The volume per atom and density shown below were computed for 10 crystals of the CsCl type that contain cobalt using SCAN in VASP 6.6.1.

| crystal | volume per atom (Å³) | density (g/cm³) |
|---|---|---|
| CoSi | 10.4 | 6.9 |
| AlCo | 11.1 | 6.4 |
| FeCo | 11.2 | 8.5 |
| MnCo | 11.4 | 8.3 |
| CoGe | 12.1 | 9.0 |
| CoW | 13.2 | 15.2 |
| TiCo | 13.3 | 6.7 |
| CoMo | 13.4 | 9.6 |
| CoPt | 13.5 | 15.6 |
| HfCo | 15.6 | 12.7 |

In most cases, a crystal with a larger volume per atom than another also has a higher density. Among the departures from this tendency is TiCo. Its volume per atom of 13.3 Å³ exceeds the 11.2 Å³ of FeCo, whereas its density (6.7 g/cm³) is lower than the 8.5 g/cm³ found for FeCo. Likewise, CoMo has a larger volume per atom than CoW (13.4 Å³ and 13.2 Å³, respectively), but the density of CoMo is lower: 9.6 g/cm³, compared with 15.2 g/cm³ for CoW. For any crystal, dividing the mean atomic mass in u by the volume per atom in Å³ gives the density, which becomes g/cm³ after multiplication by 1.6605. Among these crystals, HfCo has the largest volume per atom, at 15.6 Å³, while CoSi has the smallest, at 10.4 Å³.